Calculated with revTPSS in VASP, the volume per atom, density of states near the Fermi level and density of 10 crystals of space group Pmmm are listed here. The mean atomic mass column follows directly from each formula.

\begin{tabular}{lrrrr}
\hline
crystal & mean atomic mass (u) & volume per atom (Å³) & DOS within 0.2 eV of the Fermi level (states/eV per atom) & density (g/cm³) \\
\hline
Ti2TaVSi4 & 55.0 & 14.107 & 0.53 & 6.473 \\
ZrTaSiGe & 93.2 & 17.016 & 0.50 & 9.097 \\
ZrTiSiGe & 60.0 & 16.568 & 0.50 & 6.008 \\
Ti2VMoSi4 & 44.4 & 13.787 & 0.62 & 5.344 \\
Ti2VWSi4 & 55.4 & 13.791 & 0.56 & 6.665 \\
Ti2NbVSi4 & 44.0 & 14.155 & 0.55 & 5.160 \\
Cr3GaB4 & 33.6 & 8.552 & 0.53 & 6.528 \\
Ta3As5 & 114.7 & 16.661 & 0.54 & 11.430 \\
Ta3Ge5 & 113.2 & 16.481 & 0.45 & 11.410 \\
ZrTi2VSi4 & 43.8 & 14.611 & 0.56 & 4.976 \\
\hline
\end{tabular}

The highest density is that of Ta3As5, at 11.430 g/cm³, and the lowest is that of ZrTi2VSi4, at 4.976 g/cm³. Density and mean atomic mass tend to rise together in this table.

The tendency fails for Cr3GaB4 and Ti2VMoSi4: density 6.528 g/cm³ against 5.344 g/cm³, mean atomic mass 33.6 u against 44.4 u. The crystal with the higher density, Cr3GaB4, has the lower mean atomic mass. The lower density of Ti2VMoSi4 compared with Cr3GaB4, despite heavier atoms, comes from a larger volume per atom: 13.787 Å³ against 8.552 Å³. The density averages 5.771 g/cm³ among the 6 crystals that contain titanium and 9.616 g/cm³ among the rest.

Not all of these crystals are necessarily possible to make, which these calculations cannot show, and some exist only on paper.